# Crystals of space group Pmn2_1: effective hole mass and minimum direct gap

The table lists the effective hole mass and minimum direct gap of 6 crystals of space group Pmn2_1, all calculated with r2SCAN+D3(BJ) in the unnamed plane-wave code.

| crystal | hole mass (mₑ) | minimum direct gap (eV) |
|---|---|---|
| Mo2TeS3 | 0.9 | 1.334 |
| W2TeS3 | 0.8 | 1.415 |
| ScInN2 | 1.1 | 1.968 |
| BiSbS2I2 | 0.6 | 2.037 |
| ZnAg2SiS4 | 1.0 | 1.912 |
| WMoSe3S | 0.9 | 1.363 |

Of all entries, BiSbS2I2 shows the largest minimum direct gap and Mo2TeS3 the smallest, with 2.037 eV and 1.334 eV respectively. Across this set, the minimum direct gap does not follow the effective hole mass in any clear way.